## Point defects in crystals that contain strontium: gap between filled and empty levels and change in volume per atom

This exercise uses 6 point defects in crystals that contain strontium. Their gap between filled and empty levels and change in volume per atom come from calculations with r2SCAN+rVV10 in the unnamed plane-wave code.

```
crystal     crystal structure                      defect  gap between filled and empty levels (eV)  change in volume (%)
Sr2NbAlO6               Fm-3m  Pb-doped, cell of 40 atoms                                       0.0                  5.50
SrC2                   I4/mmm  Ba-doped, cell of 24 atoms                                       1.9                  2.70
BaSr2Ti3O9              P-3m1  Sc-doped, cell of 30 atoms                                       0.0                  2.65
SrHBr                  P4/nmm  Te-doped, cell of 48 atoms                                       0.7                  1.17
SrCaSb                 I4/mmm  Sn-doped, cell of 30 atoms                                       0.0                 −0.09
SrWO4                I4_1/amd                       25% V                                       0.3                 −1.04
```

The change in volume per atom and the gap between filled and empty levels show no clear relation in this table. Now group the crystals. Those that contain oxygen number 3. Their gap between filled and empty levels averages 0.1 eV, against 0.9 eV for the others.